Crystals of two elements: density of states near the Fermi level and Fermi velocity

Below are the density of states near the Fermi level and Fermi velocity of 9 crystals of two elements. They were calculated with AM05. The program was Elk 10.4.9. The geometries come from an earlier relaxation with PBEsol, a separate method. The mean atomic mass is fixed by the composition. It was not calculated.

| crystal | DOS within 0.2 eV of the Fermi level (states/eV per atom) | mean atomic mass (u) | mean Fermi velocity (×10⁵ m/s) |
|---|---|---|---|
| AlRu (CsCl type) | 0.778 | 64.03 | 5.7 |
| CuSe (rock salt) | 0.491 | 71.26 | 8.6 |
| LaZn (CsCl type) | 1.019 | 102.14 | 4.2 |
| InSb (rock salt) | 0.625 | 118.29 | 10.1 |
| CdTe (rock salt) | 0.433 | 120.00 | 5.7 |
| BaIn (CsCl type) | 0.838 | 126.08 | 4.9 |
| LaTe (rock salt) | 0.700 | 133.25 | 6.3 |
| TaNb (CsCl type) | 1.401 | 136.93 | 5.7 |
| TaRu (CsCl type) | 1.470 | 141.01 | 3.3 |

Where the density of states near the Fermi level is higher, the Fermi velocity is usually lower. InSb and CdTe go against this tendency. The density of states near the Fermi level of InSb is higher, at 0.625 states/eV per atom against 0.433 states/eV per atom. Yet its Fermi velocity is higher, at 10.1 ×10⁵ m/s against 5.7 ×10⁵ m/s.